## Data set on films with (110) faces: work function and mean nearest-neighbour distance

The table below lists the work function and mean nearest-neighbour distance of 11 films with (110) faces, as calculated with PBE in GPAW.

| crystal | crystal structure | film | work function (eV) | mean nearest-neighbour distance (Å) |
|---|---|---|---|---|
| NbBi(110) | I4_1md | 6.8 Å | 3.81 | 2.758 |
| In(110) | fcc | 8.5 Å | 3.75 | 3.244 |
| InTl(110) | Imma | 11.3 Å | 3.59 | 3.308 |
| InP(110) | rock salt | 7.8 Å | 4.86 | 2.642 |
| Nb(110) | – | 12 Å, Nb at the surface | 4.50 | 2.792 |
| Ca(110) | fcc | 11.7 Å | 2.82 | 3.852 |
| CuPt(110) | P4/mmm | 9.8 Å | 5.23 | 2.649 |
| Sn(110) | I4_1/amd | 10.5 Å | 4.19 | 3.001 |
| AlCo(110) | CsCl type | 10.1 Å | 4.86 | 2.445 |
| CdO(110) | rock salt | 20.3 Å | 4.96 | 2.340 |
| WSiGe(110) | I4mm | 6.9 Å | 4.36 | 2.553 |

The mean nearest-neighbour distances range from 2.340 Å for CdO(110) to 3.852 Å for Ca(110). In general, the work function is smaller where the mean nearest-neighbour distance is larger. Compare CuPt(110) and AlCo(110): the mean nearest-neighbour distance is larger for CuPt(110) (2.649 Å against 2.445 Å), whereas the work function of CuPt(110) is larger (5.23 eV against 4.86 eV). This does not follow the tendency.